### Calculated band gaps of crystals of space group P-3m1

Using FLEUR at the LDA (VWN) level, we obtained the band gaps of 8 crystals of space group P-3m1, as listed below. Each structure had been relaxed with rVV10 before the present calculations. From the formula alone, the mean atomic mass is fixed, so it is not a computed result.

```
crystal      band gap (eV)  mean atomic mass (u)
Co2CCl2               0.00                  40.2
GeBi2Sb2Te7           0.25                 135.6
Sc2Ge2Te5             0.70                  97.0
Sc2CCl2               0.73                  34.6
Sc2Ge2Se5             0.76                  70.0
Y2Ge2Te5              0.85                 106.8
Sc2Ge2S5              0.95                  43.9
Sc2Ge2O5              0.98                  35.0
```

At 0.98 eV, the band gap of Sc2Ge2O5 is the largest in the table. That of Co2CCl2, 0.00 eV, is the smallest. No clear relation between band gap and mean atomic mass is apparent in this table. Down the group, the band gap decreases monotonically (Sc2Ge2O5 0.98 eV, Sc2Ge2S5 0.95 eV, Sc2Ge2Se5 0.76 eV, Sc2Ge2Te5 0.70 eV).

Compared with measured band gaps, those obtained with LDA (VWN) are usually smaller.